### Table of elastic constant C12, elastic constant C44 and shear modulus for crystals of space group P-6m2

Each row of the table is one of 13 crystals of space group P-6m2. The columns give the elastic constant C12, elastic constant C44 and shear modulus. All entries were obtained with PET-MAD-S 1.6 in UPET.

| crystal | C12 (GPa) | C44 (GPa) | shear modulus (GPa) |
|---|---|---|---|
| Ga2CuSnN4 | 205.34 | 69 | 69 |
| ZrHfNb2N4 | 139.48 | 163 | 178 |
| Nb4VC2N3 | 115.87 | 144 | 178 |
| La2TiS2N2 | 105.11 | 9 | 29 |
| Mo2SiP | 96.94 | 188 | 161 |
| Hf6AlSiC4 | 83.10 | 130 | 115 |
| ZnCdSi | 80.70 | 5 | 7 |
| InAu2Sb | 79.72 | 27 | 25 |
| KZrPBr2 | 54.55 | 20 | 12 |
| MgTi4InC2 | 51.52 | 63 | 77 |
| BaAlPb | 24.14 | 24 | 24 |
| BaAlGa | 19.70 | 25 | 26 |
| Cs3Br2Cl | 9.87 | 8 | 5 |

The table shows a tendency. A higher shear modulus usually comes with a higher elastic constant C44. An exception appears with La2TiS2N2 and InAu2Sb. With 29 GPa, La2TiS2N2 has the higher shear modulus, while InAu2Sb has 25 GPa. The elastic constant C44 of La2TiS2N2, 9 GPa, is lower than the 27 GPa of InAu2Sb.

The mean elastic constant C44 is 112 GPa for the 3 crystals that contain carbon. For the rest it is 54 GPa. Mo2SiP has the highest elastic constant C44 of the table, 188 GPa. ZnCdSi has the lowest, 5 GPa.

Limitation: the calculations say nothing about whether the crystals can be made. Some exist only on paper.